# Calculated mean nearest-neighbour distance and Poisson's ratio of crystals that contain scandium

The mean nearest-neighbour distance and Poisson's ratio of 12 crystals that contain scandium were calculated with SevenNet-l3i5 in SevenNet 0.13.0, and the results are collected in the following table.

```
crystal	structure	mean nearest-neighbour distance (Å)	Poisson's ratio
Sc2GaInO6	R3	2.04	0.33
LaScNb2O8	C2	1.98	0.38
Sc2AlN3	P-3m1	2.16	0.28
ScAlGa2N4	Cm	2.08	0.30
ScAlIn2O6	R-3	2.00	0.27
ScGaSnO5	P2/m	1.97	0.31
Sc6In2O	Fm-3m	2.44	0.30
Sc2Ge3Te3Se3	C2/m	2.78	0.26
Sc2NbCoO6	C2/m	1.99	0.32
ScCdGe	P6_3mc	2.77	0.38
LaScBe2O5	Cc	1.75	0.26
ScAlCdTe4	I-4	2.71	0.29
```

Compare Sc2Ge3Te3Se3 and ScCdGe. Their mean nearest-neighbour distance is almost equal (2.78 Å and 2.77 Å), while the Poisson's ratio is 0.26 for the first and 0.38 for the second. The Poisson's ratio does not follow the mean nearest-neighbour distance in any obvious way here.